## Crystals that contain gallium: calculated shear modulus and elastic constant C11

For 11 crystals that contain gallium I computed the shear modulus and elastic constant C11 with AM05. The calculations were carried out in SIESTA, and the table summarizes the results. The mean atomic mass column requires no calculation, as it is determined by the formula of each crystal.

```
crystal       structure  shear modulus (GPa)  mean atomic mass (u)  C11 (GPa)
Rb2GaInSe4        I-42m                12.07                 83.92      34.19
LiGa2Pt         Heusler                35.90                 85.37     126.52
GaCuO2             R-3m                59.76                 41.32     235.40
Mg2GaAgTe4        I-42m                13.25                 92.08      49.62
YGaN2             P-4m2                32.10                 46.66     214.15
GaBN2             P-4m2               180.60                 27.14     535.29
GaSb           wurtzite                31.14                 95.74      95.27
LiGa              Fd-3m                33.60                 38.33      71.53
GaCuBTe4            I-4                19.67                 93.50      64.95
Ga2SbP            P-4m2                39.03                 73.05     121.14
GaP         zinc blende                54.01                 50.35     134.59
```

On the whole, the elastic constant C11 rises with the shear modulus: where the shear modulus is higher, the elastic constant C11 is mostly higher too. I find a departure from this tendency in Ga2SbP and YGaN2. The shear modulus is 39.03 GPa for Ga2SbP and 32.10 GPa for YGaN2, so it is higher for Ga2SbP, yet the elastic constant C11 of Ga2SbP, 121.14 GPa, is lower than the 214.15 GPa of YGaN2. The elastic constant C11 ranges from 34.19 GPa for Rb2GaInSe4 to 535.29 GPa for GaBN2.